Values of band gap and maximum atomic spin moment for 7 crystals that contain vanadium. They were calculated in GPAW with PBE. The calculations use structures relaxed beforehand with r2SCAN. Unlike the other columns, the mean atomic mass is derived from the formula.

| crystal | band gap (eV) | mean atomic mass (u) | max. spin moment of an atom (μB) |
|---|---|---|---|
| Li6VCl8 (Fm-3m) | 1.63 | 25 | 2.53 |
| VFeO4 (Cmcm) | 0.00 | 28 | 3.87 |
| Li6VBr2Cl6 (Fm-3m) | 1.63 | 31 | 2.54 |
| Li6VBr4Cl4 (I4/mmm) | 1.47 | 37 | 2.54 |
| TaVFe2O8 (Amm2) | 0.00 | 39 | 3.89 |
| Li6VBr7Cl (I4mm) | 1.44 | 46 | 2.55 |
| Li6VBr8 (Fm-3m) | 1.43 | 49 | 2.55 |

Crystals that contain chlorine number 4. On average their band gap is 1.54 eV. For the remaining crystals it is 0.48 eV. A larger maximum atomic spin moment mostly goes with a smaller band gap in this table.